## Calculated elastic constant C11, lattice parameter a and shear modulus of crystals with the Heusler structure

UPET calculations with PET-OMat-S gave the elastic constant C11, lattice parameter a and shear modulus of the 17 crystals with the Heusler structure tabulated below.

| crystal | C11 (GPa) | a (Å) | shear modulus (GPa) |
|---|---|---|---|
| KNa2Bi | 23.91 | 7.9798 | 9 |
| KNa2As | 31.87 | 7.4473 | 11 |
| KNa2Sb | 28.03 | 7.8102 | 11 |
| KNa2P | 36.15 | 7.2693 | 12 |
| Li2CdPb | 36.70 | 6.8602 | 13 |
| Li2TlPb | 48.26 | 7.0511 | 15 |
| MgInAg2 | 72.58 | 6.7523 | 16 |
| Cu2AgSn | 100.61 | 6.3654 | 17 |
| Ni2AuSn | 149.02 | 6.1893 | 22 |
| CuAgPd2 | 137.21 | 6.2393 | 25 |
| TiAl2Ag | 119.53 | 6.4001 | 30 |
| Zr2MnAl | 158.92 | 6.5863 | 33 |
| TiMnRh2 | 187.03 | 6.1423 | 40 |
| AlGaNi2 | 185.96 | 5.7921 | 57 |
| Ti2PtMo | 323.34 | 6.2887 | 82 |
| V2ReW | 429.20 | 6.1181 | 100 |
| TiMn2Mo | 406.53 | 5.9468 | 100 |

Crystals that contain titanium (4 in the table) average 63 GPa in shear modulus, the remaining ones 26 GPa. Crystals with a higher elastic constant C11 mostly have a higher shear modulus. Against this, Ni2AuSn has a higher elastic constant C11 than TiAl2Ag (149.02 GPa against 119.53 GPa) but a lower shear modulus (22 GPa against 30 GPa).